### Point defects in crystals that contain silicon and their calculated maximum atomic spin moment and gap between filled and empty levels

Calculations with CP2K at the PBEsol level supply the maximum atomic spin moment and gap between filled and empty levels of the 8 point defects in crystals that contain silicon assembled in the table. The geometries entering these calculations stem from an earlier relaxation with PBE.

| crystal | crystal structure | defect | max. spin moment of an atom (μB) | gap between filled and empty levels (eV) |
|---|---|---|---|---|
| TiSi2O6 | C222 | In-doped, cell of 36 atoms | 0.147 | 0.000 |
| Ru4Si3Ge | R3 | Co-doped, cell of 32 atoms | 0.835 | 0.000 |
| Cr2SiO4 | Fddd | Ge-doped, cell of 28 atoms | 3.550 | 1.549 |
| HfSiO4 | F-43m | B-doped, cell of 24 atoms | 0.209 | 0.000 |
| Si3Ge3N8 | Pm | N vacancy (site 2 of 8), cell of 27 atoms | 0.324 | 0.000 |
| SiGeO4 | Cmmm | Fe-doped, cell of 24 atoms | 1.698 | 0.516 |
| SnSiO4 | C222_1 | Si vacancy, cell of 23 atoms | 1.065 | 1.105 |
| Si3N4 | P31c | C-doped, cell of 28 atoms | 0.750 | 0.563 |

On the whole, the gap between filled and empty levels and the maximum atomic spin moment rise together: where the gap between filled and empty levels is larger, the maximum atomic spin moment is usually larger too. One pair that goes against it is the Si vacancy in SnSiO4 and Fe-doped SiGeO4. Although the Si vacancy in SnSiO4 has the larger gap between filled and empty levels, 1.105 eV compared with 0.516 eV, its maximum atomic spin moment of 1.065 μB is smaller than the 1.698 μB of Fe-doped SiGeO4. Of the crystals in the table, Ge-doped Cr2SiO4 has the largest maximum atomic spin moment, at 3.550 μB, while In-doped TiSi2O6 has the smallest, at 0.147 μB.